Calculated densities of states near the Fermi level of crystals of four elements

Densities of states near the Fermi level, calculated with r2SCAN in GPAW 26.7.0, for 11 crystals of four elements. Values are below. Mean atomic mass is not a calculated result. It follows from the formula.

```
crystal     structure  DOS within 0.2 eV of the Fermi level (states/eV per atom)  mean atomic mass (u)
LiTa2AgS6        Cmmm                                                      0.168                 66.91
Ba2CuWO6       I4/mmm                                                      0.243                 61.80
Si3Ge2PbC2       Cmm2                                                      0.257                 57.59
CuGePF         P4/mmm                                                      0.145                 46.54
Ta3Nb3AlPt         R3                                                      1.230                130.45
Ca2CuCl2O2     I4/mmm                                                      0.119                 35.23
NiPd2RuSi4         Pm                                                      0.217                 60.62
PdPtSiGe       Pmn2_1                                                      0.241                100.55
AgAuPd4Sn4         Pm                                                      0.327                120.54
MgZnGeSb2       P-6m2                                                      0.349                 81.17
TiAlWC          P-3m1                                                      0.310                 67.67
```

Mean atomic mass and density of states near the Fermi level tend to rise together here. There are exceptions. Not all pairs follow. For LiTa2AgS6, mean atomic mass is 66.91 u and density of states near the Fermi level is 0.168 states/eV per atom. For Si3Ge2PbC2, mean atomic mass is 57.59 u and density of states near the Fermi level is 0.257 states/eV per atom. So the higher mean atomic mass comes with the lower density of states near the Fermi level here. For density of states near the Fermi level, Ta3Nb3AlPt is at the top with 1.230 states/eV per atom and Ca2CuCl2O2 at the bottom with 0.119 states/eV per atom.